Here are mean nearest-neighbour distance and transverse speed of sound of 13 crystals that contain boron. Every number comes from a PBEsol calculation in the unnamed plane-wave code.

```
crystal	structure	mean nearest-neighbour distance (Å)	transverse speed of sound (km/s)
B6AsN5	P31m	1.62	8.25
B2PN	Pmn2_1	1.67	7.94
LuB2C2	P4/mbm	1.73	4.12
YB2C2	P4/mbm	1.75	5.44
VWB4	Pmma	1.93	4.52
BaB6	Pm-3m	1.93	5.52
AlB3As2P2	Fmm2	2.06	4.95
ZrB2	P6/mmm	2.06	6.26
Rh2B	Pnnm	2.09	2.57
Ga2BP3	Cmc2_1	2.10	4.26
TiTaB2	P4/mmm	2.26	3.90
ZrTaB2	P4/mmm	2.35	3.74
Ga4BSb2As3	R3m	2.41	2.72
```

Sorting by transverse speed of sound roughly reverses the order by mean nearest-neighbour distance, with a higher transverse speed of sound usually meaning a smaller mean nearest-neighbour distance. Compare ZrB2 with LuB2C2: transverse speed of sound 6.26 km/s against 4.12 km/s, so ZrB2 has the higher transverse speed of sound. Its mean nearest-neighbour distance, 2.06 Å, is still larger than the 1.73 Å of LuB2C2.